Table of crystals that contain zirconium with their computed densities of states near the Fermi level

What you see in the table are the densities of states near the Fermi level of 9 crystals that contain zirconium, calculated with LDA using CP2K. Before any of this, the structures had already been relaxed with r2SCAN. Unlike the other columns, the mean atomic mass is fixed by the formula alone.

```
crystal   structure  DOS within 0.2 eV of the Fermi level (states/eV per atom)  mean atomic mass (u)
ZrB2         P6/mmm                                                       0.11                 37.61
ZrTi2CN2       I4mm                                                       0.34                 37.83
Zr2CN          R-3m                                                       0.26                 52.12
ZrO           P-62m                                                       0.06                 53.61
Zr3TiSi4         Pm                                                       0.29                 54.23
Zr2AlC     P6_3/mmc                                                       0.34                 55.36
ZrS       NiAs type                                                       0.42                 61.64
Zr3C           R-3c                                                       0.91                 71.42
Zr3In        I4/mmm                                                       0.94                 97.12
```

Of all the crystals here, Zr3In has the highest density of states near the Fermi level, at 0.94 states/eV per atom, and ZrO has the lowest, at 0.06 states/eV per atom. The density of states near the Fermi level and the mean atomic mass mostly go up together here. Where the density of states near the Fermi level is higher, the mean atomic mass is usually higher too. ZrTi2CN2 and ZrO go against the trend. ZrTi2CN2 has the higher density of states near the Fermi level of the two (0.34 states/eV per atom versus 0.06 states/eV per atom), but its mean atomic mass of 37.83 u is lower than the 53.61 u we get for ZrO.